Results for films with (111) faces: surface energy, net spin moment per atom and mean nearest-neighbour distance

The table lists surface energy, net spin moment per atom and mean nearest-neighbour distance for 8 films with (111) faces, calculated with PBE in GPAW.

| crystal | crystal structure | film | surface energy (J/m²) | net moment per atom (μB) | mean nearest-neighbour distance (Å) |
|---|---|---|---|---|---|
| CeB6(111) | Pm-3m | 11.9 Å | 1.547 | 0.088 | 1.82 |
| Ti3Ag(111) | Cu3Au type | 9.5 Å | 1.660 | 0.171 | 2.83 |
| Ag2Ru(111) | antifluorite | 7.2 Å | 0.793 | 0.672 | 2.65 |
| Ni(111) | fcc | 4.1 Å | 1.909 | 0.703 | 2.44 |
| MnNi3(111) | Cu3Au type | 8.2 Å | 2.029 | 1.325 | 2.49 |
| Fe3Si(111) | Cu3Au type | 6.2 Å | 1.848 | 1.629 | 2.50 |
| Co(111) | fcc | 18.3 Å | 2.092 | 1.666 | 2.47 |
| Fe(111) | bcc | 7.4 Å | 2.742 | 2.532 | 2.40 |

There is a tendency for the surface energy to be higher in crystals whose net spin moment per atom is larger. Ag2Ru(111) and CeB6(111) go against this. The net spin moment per atom is 0.672 μB for Ag2Ru(111) and 0.088 μB for CeB6(111), while the surface energy is 0.793 J/m² for Ag2Ru(111) and 1.547 J/m² for CeB6(111), so Ag2Ru(111) has the lower surface energy despite its larger net spin moment per atom. The largest net spin moment per atom in the table belongs to Fe(111), at 2.532 μB. At the other end is CeB6(111), with 0.088 μB.